Table of lattice parameter a and formation energy for crystals of space group Pmmm that contain oxygen

Below are 9 crystals of space group Pmmm that contain oxygen with their lattice parameter a and formation energy. The values come from PBEsol calculations run in VASP. No calculation lies behind the mean atomic mass. It follows directly from the formula.

```
crystal     mean atomic mass (u)  a (Å)  formation energy (eV/atom)
BaSrZrHfO6                    59  4.142                     -3.4286
BaSrZrTiO6                    46  4.074                     -3.2993
ZrNbO4                        41  3.118                     -3.0175
HfSiO4                        45  2.956                     -2.9562
TiSiO4                        23  2.797                     -2.8944
ZrSiO4                        31  2.974                     -2.8523
HfTiV2O8                      38  2.964                     -2.8450
W3MoO12                       52  3.804                     -2.1272
SrMnCO2                       37  3.691                     -1.0527
```

The lattice parameter a is largest for BaSrZrHfO6, at 4.142 Å, and smallest for TiSiO4, at 2.797 Å. In most pairs of crystals, the one with the higher mean atomic mass also has the larger lattice parameter a. HfSiO4 and SrMnCO2 go against this. Although HfSiO4 has the higher mean atomic mass of the two (45 u and 37 u), its lattice parameter a of 2.956 Å is smaller than the 3.691 Å of SrMnCO2. Taken as a group, the 3 crystals that contain strontium have a mean lattice parameter a of 3.969 Å. The remaining crystals have a mean of 3.102 Å.